For this exercise I calculated the densities of states near the Fermi level of 9 crystals that contain palladium with WC+SOC, running FLEUR, and collected the results in the table below. Before these calculations, I relaxed the crystal structures with a different method, PBEsol. The formula alone fixes the mean atomic mass, so this column does not depend on the calculations.

```
crystal             mean atomic mass (u)  DOS within 0.2 eV of the Fermi level (states/eV per atom)
CoPdSi4 (P4/mmm)                   46.28                                                       0.22
NiPd2Si6 (Immm)                    48.89                                                       0.29
LiPd (WC type)                     56.68                                                       0.32
PdSi (Pmmn)                        67.25                                                       0.25
Cu3Pd (Cu3Au type)                 74.26                                                       0.38
CaPd5 (P6/mmm)                     95.36                                                       0.87
SrPd5 (P6/mmm)                    103.29                                                       0.91
BaPd5 (P6/mmm)                    111.57                                                       0.94
PdTe2 (CdI2 type)                 120.54                                                       0.50
```

Crystals with a higher mean atomic mass mostly have a higher density of states near the Fermi level as well. There are exceptions, such as PdTe2 and SrPd5: PdTe2 has the higher mean atomic mass (120.54 u against 103.29 u), yet its density of states near the Fermi level is lower (0.50 states/eV per atom against 0.91 states/eV per atom). The density of states near the Fermi level ranges from 0.22 states/eV per atom for CoPdSi4 up to 0.94 states/eV per atom for BaPd5. A mean density of states near the Fermi level of 0.25 states/eV per atom holds for the 3 crystals that contain silicon, and one of 0.65 states/eV per atom for all others. I find a steady rise in the density of states near the Fermi level along CaPd5 0.87 states/eV per atom, SrPd5 0.91 states/eV per atom, BaPd5 0.94 states/eV per atom, a series in which just one element moves down a group.